# Crystals of space group R3m: maximum zone-centre phonon frequency without LO shift and lattice thermal conductivity at 300 K

The table lists the maximum zone-centre phonon frequency without LO shift and lattice thermal conductivity at 300 K of 17 crystals of space group R3m, all calculated with PBEsol in the unnamed code.

```
crystal	max. phonon at Γ, no LO shift (cm⁻¹)	lattice thermal conductivity at 300 K (W/(m K))
GaAl3N4	816	123.52
AlGa4N5	772	119.58
Ga2O3	699	7.57
Ga3B2Sb5	560	16.11
Si7Sn	488	36.26
Al7As6P	437	46.51
Al5Sb3P2	431	20.29
CuGeAsS	364	17.68
Ga3In2As2P3	361	16.63
Al5Sb4As	353	26.61
Zn5Se4S	315	14.04
AlGa2In2Sb5	311	10.31
In4SbAs2P	303	10.06
CuGeAsSe	279	14.10
CuGeAsTe	245	11.19
MgPb3Te2Se2	209	0.85
In5Sb4As	203	9.03
```

Among these crystals, GaAl3N4 has the highest maximum zone-centre phonon frequency without LO shift, at 816 cm⁻¹, while In5Sb4As has the lowest, at 203 cm⁻¹. Where the maximum zone-centre phonon frequency without LO shift is higher, the lattice thermal conductivity at 300 K is usually higher too. An exception is Ga2O3 against Al5Sb4As: Ga2O3 has the higher maximum zone-centre phonon frequency without LO shift of the two (699 cm⁻¹ against 353 cm⁻¹), yet its lattice thermal conductivity at 300 K of 7.57 W/(m K) is lower than that of Al5Sb4As (26.61 W/(m K)). Down one group of the periodic table, the series CuGeAsS 364 cm⁻¹, CuGeAsSe 279 cm⁻¹, CuGeAsTe 245 cm⁻¹ shows a maximum zone-centre phonon frequency without LO shift that decreases at each step.

These results do not show whether each crystal can be made. Some are known only on paper.